### Crystals that contain scandium: calculated density, mean nearest-neighbour distance and formation energy

Gathered in the table are 11 crystals that contain scandium, together with their density, mean nearest-neighbour distance and formation energy as calculated with SevenNet 0.13.0 using SevenNet-l3i5+D3(BJ).

| crystal | density (g/cm³) | mean nearest-neighbour distance (Å) | formation energy (eV/atom) |
|---|---|---|---|
| Sr2ScNbO6 (I4/mmm) | 5.0 | 2.1677 | -3.14 |
| BaScIO2 (Cmcm) | 4.7 | 2.4700 | -2.84 |
| LaMgScO4 (I4mm) | 5.3 | 1.9864 | -3.06 |
| ScAgO2 (R3m) | 5.8 | 2.1156 | -2.22 |
| Sc2GaN3 (I4/mmm) | 5.2 | 2.1361 | -1.46 |
| KScZr2O6 (Amm2) | 4.2 | 2.1077 | -3.04 |
| Sc2InN3 (I4/mmm) | 5.8 | 2.2195 | -1.34 |
| ScGaIn2O6 (P-6m2) | 5.9 | 2.0456 | -2.17 |
| ScGaInN3 (Pc) | 5.4 | 2.0208 | -0.74 |
| ScBiO3 (Pnma) | 7.7 | 2.1482 | -2.46 |
| ScTaO4 (Cmmm) | 6.7 | 2.0070 | -3.19 |

Knowing the density of a crystal in this set says little about its mean nearest-neighbour distance, since the two vary without any evident pattern. The highest density in the set belongs to ScBiO3 (7.7 g/cm³), and the lowest to KScZr2O6 (4.2 g/cm³).